**Elastic constant C44 and minimum direct gap of crystals of space group R-3m**

The table below lists the elastic constant C44 and minimum direct gap of 10 crystals of space group R-3m, calculated with WC in SIESTA.

```
crystal   C44 (GPa)  minimum direct gap (eV)
NaYS2         26.23                     2.95
LiYS2         27.29                     2.79
In2BrCl       14.24                     0.99
NaSbSe2       23.74                     0.95
Mg3ZnO4      101.87                     3.32
Na4HgSb2       3.56                     0.91
Na4HgAs2       5.30                     0.71
Na7AgO4        1.55                     1.11
KYS2          28.65                     2.85
RbYS2         28.13                     2.81
```

Crystals with a larger minimum direct gap generally had a higher elastic constant C44 as well. Against the tendency, NaYS2 shows a larger minimum direct gap than RbYS2 (2.95 eV vs. 2.81 eV), while its elastic constant C44 is lower (26.23 GPa vs. 28.13 GPa). Comparing Na7AgO4 with NaSbSe2 gave one more exception. For Na7AgO4, the minimum direct gap was larger (1.11 eV as opposed to 0.95 eV), whereas the elastic constant C44 was lower (1.55 GPa as opposed to 23.74 GPa). The 5 crystals that contain sodium had a mean elastic constant C44 of 12.08 GPa, the others one of 40.04 GPa.